# Calculated maximum atomic spin moment and defect formation energy for point defects in crystals that contain arsenic

Below, the table shows the maximum atomic spin moment and defect formation energy of 6 point defects in crystals that contain arsenic, as we calculate them with r2SCAN in VASP.

| crystal | crystal structure | defect | max. spin moment of an atom (μB) | defect formation energy (eV) |
|---|---|---|---|---|
| Ga2In4As3P3 | Cm | P-on-Ga antisite (next to 1 As and 3 P), cell of 36 atoms | 0.000 | 2.6 |
| Sr2As | I4/mmm | Sr vacancy (8-fold site), cell of 29 atoms | 0.051 | -2.0 |
| In6As5P | P3m1 | As vacancy (site 2 of 5), cell of 35 atoms | 0.103 | 2.9 |
| Al4Ga2Sb5As | P3m1 | Al vacancy (site 2 of 4), cell of 35 atoms | 0.105 | 2.7 |
| AgHgAsS3 | Cc | Ag vacancy, cell of 35 atoms | 0.186 | 1.1 |
| Al4As3P | P-43m | H interstitial, cell of 33 atoms | 0.201 | 2.1 |

At 2.9 eV, the defect formation energy of the As vacancy in In6As5P is the highest defect formation energy in the table. The lowest defect formation energy belongs to the Sr vacancy in Sr2As, with -2.0 eV. We find no clear connection between the maximum atomic spin moment and the defect formation energy of these crystals. The 3 crystals that contain phosphorus have a mean defect formation energy of 2.5 eV, while the others average 0.6 eV.

All defects here are neutral. Their energies refer to atoms exchanged with the pure elements.